Transverse speeds of sound in a set of crystals of three elements

This table covers transverse speeds of sound for 12 crystals of three elements. The numbers come from calculations. They were run in UPET with PET-OMat-S. The mean atomic mass is not a calculated result. It follows from the formula.

| crystal | structure | mean atomic mass (u) | transverse speed of sound (km/s) |
|---|---|---|---|
| TiMoN2 | P3m1 | 43.0 | 4.99 |
| ZrV3N4 | Cmmm | 37.5 | 4.64 |
| Sc5In3N8 | Pmm2 | 42.6 | 4.37 |
| InBN2 | P-4m2 | 38.4 | 4.10 |
| ZrCoSi2 | P4/mmm | 51.6 | 2.99 |
| Nb2GaRh | Pmmm | 89.6 | 2.73 |
| Al4CoCu3 | P3m1 | 44.7 | 2.64 |
| NiRuSi4 | R-3m | 45.4 | 2.47 |
| MgGa2Se4 | I-42m | 68.5 | 2.11 |
| AlCuAg | I4mm | 66.1 | 1.97 |
| ZnGa4Ni | C2/m | 67.2 | 1.92 |
| Cs4Sb3As3 | Cm | 112.2 | 1.13 |

There is an inverse trend here. Where the mean atomic mass is higher, the transverse speed of sound is mostly lower. An exception is Nb2GaRh compared with AlCuAg. Its mean atomic mass is higher: 89.6 u versus 66.1 u. Its transverse speed of sound is higher: 2.73 km/s versus 1.97 km/s.